The following maximum shift of a host atom, outward shift of the neighbours, defect formation energy and density of states near the Fermi level of 9 point defects in crystals that contain nitrogen come from calculations I ran in VASP with PBE.

| crystal | crystal structure | defect | max. shift of a host atom (Å) | mean outward shift of neighbours (Å) | defect formation energy (eV) | DOS within 0.4 eV of the Fermi level (states/eV per atom) |
|---|---|---|---|---|---|---|
| TaNbN2 | P-6m2 | N vacancy (next to 6 Ta), cell of 31 atoms | 0.019 | 0.01 | 4.616 | 0.20 |
| Ta3CN2 | P-6m2 | N vacancy, cell of 23 atoms | 0.022 | 0.02 | 3.760 | 0.36 |
| Ti4CN3 | Cmmm | C-on-N antisite (site 1 of 2), cell of 32 atoms | 0.033 | -0.02 | 1.576 | 0.36 |
| W4MoN5 | P-6m2 | Mo vacancy, cell of 39 atoms | 0.130 | 0.00 | -1.427 | 0.48 |
| MoN | P6_3mc | Mo vacancy (site 1 of 2), cell of 31 atoms | 0.133 | 0.00 | 0.085 | 0.44 |
| TiN | I4/mmm | N vacancy, +3.6% biaxial strain in the (001) plane, cell of 31 atoms | 0.143 | 0.12 | -0.983 | 0.46 |
| Al3PN2 | P3m1 | N vacancy (site 1 of 4), cell of 35 atoms | 0.185 | 0.02 | 5.186 | 0.15 |
| TaWN2 | P3m1 | N vacancy (next to 4 W), +0.8% biaxial strain in the (0001) plane, cell of 31 atoms | 0.185 | -0.09 | 0.453 | 0.42 |
| Ta2WMoN4 | P-6m2 | W vacancy, cell of 31 atoms | 0.195 | 0.06 | 1.345 | 0.37 |

Of all entries, the Mo vacancy in W4MoN5 shows the highest density of states near the Fermi level (0.48 states/eV per atom) and the N vacancy in Al3PN2 the lowest (0.15 states/eV per atom). Where the density of states near the Fermi level is higher, the defect formation energy tends to be lower. The 3 crystals that contain molybdenum have a mean density of states near the Fermi level of 0.43 states/eV per atom, against 0.33 states/eV per atom for the others.

The defect energies are for neutral defects, with atoms exchanged with the pure elements.